# Values of gap between filled and empty levels, maximum atomic spin moment and distance to the site's neighbours for point defects in crystals that contain silicon

This table covers 13 point defects in crystals that contain silicon. For each crystal it gives gap between filled and empty levels, maximum atomic spin moment and distance to the site's neighbours, as calculated with PBEsol in VASP 6.6.1.

```
crystal     crystal structure                             defect  gap between filled and empty levels (eV)  max. spin moment of an atom (μB)  mean distance to neighbours (Å)
La2Si3N4O3            P-42_1m                            8.33% B                                      0.17                               0.1                           1.5935
SiO2                     C2/c                            8.33% N                                      0.61                               0.5                           1.7073
BaAl2Si2O8                P-3         Ga-doped, cell of 39 atoms                                      0.00                               0.4                           1.8208
Si3N4                   Fd-3m                            3.12% C                                      0.00                               0.2                           1.8913
Si5GeN8                   I-4         Ga-doped, cell of 28 atoms                                      0.00                               0.1                           1.9005
KAlSiO4                  P6_3         Sb-doped, cell of 42 atoms                                      0.50                               0.2                           1.9544
Y2Si2O7                  C2/m         In-doped, cell of 33 atoms                                      0.05                               0.3                           2.0096
ZrSiO4               I4_1/amd         Bi-doped, cell of 48 atoms                                      0.37                               0.2                           2.0373
HfSiC2                    R3m         Ta-doped, cell of 28 atoms                                      0.00                               0.1                           2.0424
In2Si2O7                 C2/m         Bi-doped, cell of 33 atoms                                      0.24                               0.2                           2.0715
MgZnSiO4                 Imma         Cu-doped, cell of 28 atoms                                      0.00                               0.6                           2.0901
SiGeSn2                 P-4m2         Co-doped, cell of 32 atoms                                      0.00                               0.8                           2.4603
CrSiTe3                     –  Fe-doped, sheet, cell of 30 atoms                                      0.12                               3.0                           2.6300
```

- The crystals Bi-doped ZrSiO4 and Ta-doped HfSiC2 have nearly the same distance to the site's neighbours, 2.0373 Å and 2.0424 Å. Their gap between filled and empty levels differs clearly, with 0.37 eV for Bi-doped ZrSiO4 and 0.00 eV for Ta-doped HfSiC2.
- Sorting the table by the distance to the site's neighbours does not bring the gaps between filled and empty levels into any clear order.
- The 8 crystals that contain oxygen have a mean gap between filled and empty levels of 0.24 eV. For the others the mean is 0.02 eV.